The table below lists the minimum direct gap, ionisation energy and electron affinity of 10 films with (100) faces, which I calculated with BLYP in SIESTA 5.4.2. All calculations used structures that had previously been relaxed with PBE.

```json
[
  {"crystal": "Al2O3(100)", "crystal structure": "C2/m", "film": "5.8 Å", "minimum direct gap (eV)": 4.39, "ionisation energy (eV)": 6.8, "electron affinity (eV)": 2.46},
  {"crystal": "AlGaO3(100)", "crystal structure": "–", "film": "12 Å, Al at the surface", "minimum direct gap (eV)": 3.00, "ionisation energy (eV)": 6.7, "electron affinity (eV)": 3.65},
  {"crystal": "Si5Ge(100)", "crystal structure": "I-4m2", "film": "3.9 Å, H-capped", "minimum direct gap (eV)": 2.26, "ionisation energy (eV)": 4.8, "electron affinity (eV)": 2.59},
  {"crystal": "Ga2InAsP2(100)", "crystal structure": "Imm2", "film": "4.0 Å", "minimum direct gap (eV)": 1.92, "ionisation energy (eV)": 4.9, "electron affinity (eV)": 3.13},
  {"crystal": "ScSnSe2I(100)", "crystal structure": "I-4m2", "film": "4.5 Å", "minimum direct gap (eV)": 1.64, "ionisation energy (eV)": 5.4, "electron affinity (eV)": 3.76},
  {"crystal": "TiSiO4(100)", "crystal structure": "Cmmm", "film": "12.6 Å", "minimum direct gap (eV)": 1.36, "ionisation energy (eV)": 7.3, "electron affinity (eV)": 5.95},
  {"crystal": "Ga5Sb2As2P(100)", "crystal structure": "Imm2", "film": "8.3 Å", "minimum direct gap (eV)": 1.08, "ionisation energy (eV)": 4.5, "electron affinity (eV)": 3.48},
  {"crystal": "As2Te3(100)", "crystal structure": "C2/m", "film": "20.9 Å", "minimum direct gap (eV)": 0.71, "ionisation energy (eV)": 4.4, "electron affinity (eV)": 3.85},
  {"crystal": "Sc2GeTe3Se(100)", "crystal structure": "Imm2", "film": "8.7 Å", "minimum direct gap (eV)": 0.59, "ionisation energy (eV)": 4.3, "electron affinity (eV)": 3.81},
  {"crystal": "Ga3SbAs2(100)", "crystal structure": "I-4m2", "film": "6.3 Å", "minimum direct gap (eV)": 0.47, "ionisation energy (eV)": 4.4, "electron affinity (eV)": 4.11}
]
```

Looking at the ionisation energies and minimum direct gaps together, a higher ionisation energy is mostly accompanied by a larger minimum direct gap. This does not hold for TiSiO4(100) and Si5Ge(100). Although the ionisation energy of TiSiO4(100) is higher (7.3 eV compared with 4.8 eV), its minimum direct gap of 1.36 eV is smaller than the 2.26 eV of Si5Ge(100). The lowest ionisation energy in this set is that of Sc2GeTe3Se(100) (4.3 eV), and the highest is that of TiSiO4(100) (7.3 eV).